Computed mean nearest-neighbour distance, electronic permittivity, band gap and density, crystals of four elements

Calculated values of mean nearest-neighbour distance, electronic permittivity, band gap and density follow for 8 crystals of four elements. Method: PBEsol. Program: Quantum ESPRESSO. Some of these crystals exist only on paper. Calculations of this sort do not show whether they can all be made.

| crystal | structure | mean nearest-neighbour distance (Å) | electronic relative permittivity | band gap (eV) | density (g/cm³) |
|---|---|---|---|---|---|
| KLaTiO4 | P4/nmm | 2.1099 | 4.54 | 2.4 | 4.93 |
| Li2NbAgS4 | P-42m | 2.3677 | 3.75 | 2.1 | 2.67 |
| ScAl2InN4 | P2/m | 2.1075 | 7.59 | 1.8 | 5.56 |
| Zr2HfTiO8 | C222 | 2.0017 | 4.83 | 3.1 | 5.57 |
| ZrTiSi2O8 | Pm | 1.6935 | 2.67 | 4.2 | 2.38 |
| K3NaCr2O8 | P-3m1 | 1.9119 | 2.85 | 3.0 | 2.83 |
| ZrHf2TiO8 | P1 | 2.0073 | 5.49 | 2.9 | 7.79 |
| Ba2LaSbO6 | R-3 | 2.1918 | 4.40 | 4.1 | 6.55 |

The electronic permittivity ranges from 2.67 for ZrTiSi2O8 to 7.59 for ScAl2InN4. On the whole, the density is higher where the electronic permittivity is higher. ScAl2InN4 and Ba2LaSbO6 are an exception. The electronic permittivity of ScAl2InN4, 7.59, exceeds that of Ba2LaSbO6, 4.40, yet the density of ScAl2InN4 is lower: 5.56 g/cm³ against 6.55 g/cm³.